Entries: 13 point defects in crystals that contain nitrogen. For each, maximum gap near the Fermi level and change in volume per atom as calculated with r2SCAN (unnamed code).

| crystal | crystal structure | defect | max. gap near the Fermi level (eV) | change in volume (%) |
|---|---|---|---|---|
| AlN | wurtzite | Cd-doped, cell of 72 atoms | 4.1 | 1.33 |
| B6PN5 | P31m | 16.7% C | 4.0 | -1.98 |
| GaAlN2 | P3m1 | Ge-doped, cell of 32 atoms | 2.8 | 1.66 |
| ZnGeN2 | Pna2_1 | B-doped, cell of 32 atoms | 2.5 | -3.59 |
| MgSiN2 | Pna2_1 | 12.5% Se | 1.9 | 12.15 |
| BaHfN2 | P4/nmm | P-doped, cell of 32 atoms | 1.5 | 3.50 |
| YScInN3 | P3m1 | Ca-doped, cell of 36 atoms | 1.4 | -0.06 |
| PtN2 | Pa-3 | Sb-doped, cell of 48 atoms | 1.3 | 1.66 |
| Sc4In3N7 | C2/m | 16.7% Pb | 1.2 | 2.14 |
| Hf3N4 | I-43d | Ti-doped, cell of 28 atoms | 1.1 | -0.89 |
| Ge3N4 | P6_3/m | 8.33% Ni | 0.8 | 0.66 |
| ScAlN2 | P-3m1 | Sn-doped, cell of 48 atoms | 0.8 | 0.18 |
| Y3Sc4N7 | C2/m | 12.5% Ca | 0.6 | 1.86 |

Cd-doped AlN has the largest maximum gap near the Fermi level in the table, 4.1 eV. Y3Sc4N7 with 12.5% Ca has the smallest, 0.6 eV. Maximum gap near the Fermi level and change in volume per atom show no consistent trend here. Mean maximum gap near the Fermi level: 1.0 eV for the 4 crystals that contain scandium, 2.2 eV for the others.